Here 7 point defects in crystals that contain silicon appear with their gap between filled and empty levels and maximum atomic spin moment, each computed with mBJ using VASP. The structures come from a prior relaxation with HSE06.

\begin{tabular}{lrrrr}
\hline
crystal & crystal structure & defect & gap between filled and empty levels (eV) & max. spin moment of an atom (μB) \\
\hline
SiO2 & P4\_12\_12 & H-doped, cell of 48 atoms & 5.8 & 0.3 \\
Si3Sn3N8 & C2 & Sn vacancy (site 2 of 2), cell of 27 atoms & 1.9 & 0.6 \\
MgSiN2 & Pna2\_1 & Ge-doped, cell of 32 atoms & 1.4 & 0.4 \\
SiN2 & Pa-3 & Se-doped, cell of 24 atoms & 1.1 & 0.4 \\
Si3N4 & P6\_3/m & Ir-doped, cell of 42 atoms & 1.1 & 0.6 \\
CdSiP2 & I-42d & Ti-doped, cell of 40 atoms & 0.9 & 1.4 \\
Si5SnN8 & Pm & N vacancy (site 4 of 8), cell of 27 atoms & 0.9 & 0.2 \\
\hline
\end{tabular}

The maximum atomic spin moment ranges from 0.2 μB for the N vacancy in Si5SnN8 to 1.4 μB for Ti-doped CdSiP2. The gap between filled and empty levels and the maximum atomic spin moment show no clear relation in this table.